We calculate the mean nearest-neighbour distance and effective electron mass of 15 crystals that contain silicon with PBEsol, using GPAW, and collect the results in the table below. The mean atomic mass is not a result of the calculations. It follows directly from the formula.

| crystal | structure | mean atomic mass (u) | mean nearest-neighbour distance (Å) | electron mass (mₑ) |
|---|---|---|---|---|
| YScSiGeO7 | P1 | 31.5 | 1.7768 | 0.535 |
| SiGe5 | P2_1 | 65.2 | 2.4527 | 0.109 |
| Si5GeN8 | Cc | 23.2 | 1.7446 | 0.508 |
| SiGeO4 | P-42_1m | 27.5 | 1.8006 | 0.338 |
| SiSnSe2S2 | P1 | 61.5 | 2.2346 | 0.334 |
| SiGeO4 | P1 | 27.5 | 1.6672 | 0.598 |
| Si5Ge3 | Cm | 44.8 | 2.3712 | 0.259 |
| Na2SrSiS4 | P-42_1m | 36.2 | 2.3880 | 0.343 |
| ZrSiO4 | P2 | 30.6 | 1.7181 | 1.861 |
| Ti4PdPt3Si4 | P-43m | 83.0 | 2.5222 | 0.516 |
| SiCO4 | P6_3 | 17.3 | 1.4150 | 0.584 |
| SiO2 | C2/c | 20.0 | 1.6280 | 0.548 |
| SiGeO4 | I-4m2 | 27.5 | 1.8024 | 0.380 |
| SiO2 | rutile | 20.0 | 1.7744 | 0.426 |
| SiGe | R-3m | 50.4 | 2.3772 | 0.263 |

ZrSiO4 has the largest effective electron mass in the table, 1.861 mₑ, and SiGe5 has the smallest, 0.109 mₑ. As the mean nearest-neighbour distance rises, the effective electron mass tends to fall. Compare Ti4PdPt3Si4 and SiGeO4 (P-42_1m): the mean nearest-neighbour distance is 2.5222 Å for Ti4PdPt3Si4 and 1.8006 Å for SiGeO4 (P-42_1m), while the effective electron mass is 0.516 mₑ and 0.338 mₑ. So Ti4PdPt3Si4 has the larger mean nearest-neighbour distance but a larger effective electron mass. Si5GeN8 (1.7446 Å) and ZrSiO4 (1.7181 Å) hardly differ in mean nearest-neighbour distance. Their effective electron mass values, 0.508 mₑ and 1.861 mₑ, differ clearly.